This page gathers density and mean nearest-neighbour distance for 11 crystals that contain molybdenum. None of these numbers are measured. They come from PBEsol calculations run in GPAW. Unlike the other columns, the mean atomic mass is taken from the formula and not from the calculations.

```json
[
  {"crystal": "W2MoSiGe5", "structure": "C2", "mean atomic mass (u)": 95, "density (g/cm³)": 10.8, "mean nearest-neighbour distance (Å)": 2.6088},
  {"crystal": "ScHfGa2Mo2", "structure": "Amm2", "mean atomic mass (u)": 92, "density (g/cm³)": 9.0, "mean nearest-neighbour distance (Å)": 2.7147},
  {"crystal": "CoNiMo2Si2", "structure": "R-3m", "mean atomic mass (u)": 61, "density (g/cm³)": 7.1, "mean nearest-neighbour distance (Å)": 2.3746},
  {"crystal": "NaMoF6", "structure": "Fm-3m", "mean atomic mass (u)": 29, "density (g/cm³)": 2.7, "mean nearest-neighbour distance (Å)": 1.9332},
  {"crystal": "HfTiMo2Si8", "structure": "P2", "mean atomic mass (u)": 54, "density (g/cm³)": 6.3, "mean nearest-neighbour distance (Å)": 2.5331},
  {"crystal": "TaWMo2As6", "structure": "Cm", "mean atomic mass (u)": 101, "density (g/cm³)": 9.7, "mean nearest-neighbour distance (Å)": 2.5257},
  {"crystal": "W3Mo2Si10", "structure": "C2/m", "mean atomic mass (u)": 68, "density (g/cm³)": 8.5, "mean nearest-neighbour distance (Å)": 2.5926},
  {"crystal": "Co2MoSi", "structure": "Heusler", "mean atomic mass (u)": 60, "density (g/cm³)": 8.5, "mean nearest-neighbour distance (Å)": 2.4886},
  {"crystal": "Nb2Mo2CO3", "structure": "P3m1", "mean atomic mass (u)": 55, "density (g/cm³)": 8.4, "mean nearest-neighbour distance (Å)": 2.1551},
  {"crystal": "TaW6Mo", "structure": "R-3m", "mean atomic mass (u)": 172, "density (g/cm³)": 18.1, "mean nearest-neighbour distance (Å)": 2.7155},
  {"crystal": "W2Mo2Si7Ge", "structure": "Pm", "mean atomic mass (u)": 69, "density (g/cm³)": 8.5, "mean nearest-neighbour distance (Å)": 2.5919}
]
```

Among these crystals, TaW6Mo has the largest mean nearest-neighbour distance (2.7155 Å) and NaMoF6 the smallest (1.9332 Å). Crystals with a larger mean nearest-neighbour distance tend to have a higher density as well, though not in every case. Compare W3Mo2Si10 with TaWMo2As6: W3Mo2Si10 has a larger mean nearest-neighbour distance (2.5926 Å versus 2.5257 Å), and still its density of 8.5 g/cm³ is lower than the 9.7 g/cm³ of TaWMo2As6. Likewise, HfTiMo2Si8 and Co2MoSi do not follow the pattern. Although the mean nearest-neighbour distance of HfTiMo2Si8 (2.5331 Å) is larger than that of Co2MoSi (2.4886 Å), the density of HfTiMo2Si8 (6.3 g/cm³) is lower than that of Co2MoSi (8.5 g/cm³). ScHfGa2Mo2 and TaW6Mo almost match in mean nearest-neighbour distance, at 2.7147 Å and 2.7155 Å, but differ clearly in density, at 9.0 g/cm³ and 18.1 g/cm³.